**A table of degree of spin polarisation near the Fermi level, maximum zone-centre phonon frequency without LO shift and volume per atom for crystals of two elements**

For 8 crystals of two elements, we calculate the degree of spin polarisation near the Fermi level, maximum zone-centre phonon frequency without LO shift and volume per atom with rVV10, running the calculations in the unnamed code, and collect the results in the table below. One column, the mean atomic mass, stands apart: the formula determines it, not the calculations.

```
crystal           degree of spin polarisation (%)  max. phonon at Γ, no LO shift (cm⁻¹)  mean atomic mass (u)  volume per atom (Å³)
CoI2 (CdI2 type)                            14.09                                137.33                   104                 30.64
CrTe2 (P-3m1)                               45.37                                217.49                   102                 26.67
VTe2 (P6_3/mmc)                             41.42                                271.95                   102                 26.64
FeTe (P4/nmm)                               29.04                                261.90                    92                 22.33
VSe2 (P6_3/mmc)                             46.16                                319.10                    70                 21.08
VS2 (P6_3/mmc)                              53.35                                403.55                    38                 17.94
CrS2 (P-3m1)                                83.97                                322.34                    39                 17.69
MnAu (CsCl type)                            46.78                                162.05                   126                 16.85
```

Between CoI2, at 14.09 %, and CrS2, at 83.97 %, lie the degrees of spin polarisation near the Fermi level of all the other crystals. Where the degree of spin polarisation near the Fermi level is higher, the volume per atom tends to be smaller. Compare CrTe2 with FeTe. The degree of spin polarisation near the Fermi level is higher for CrTe2, 45.37 % against 29.04 %, and still the volume per atom of CrTe2 is larger: 26.67 Å³ against 22.33 Å³.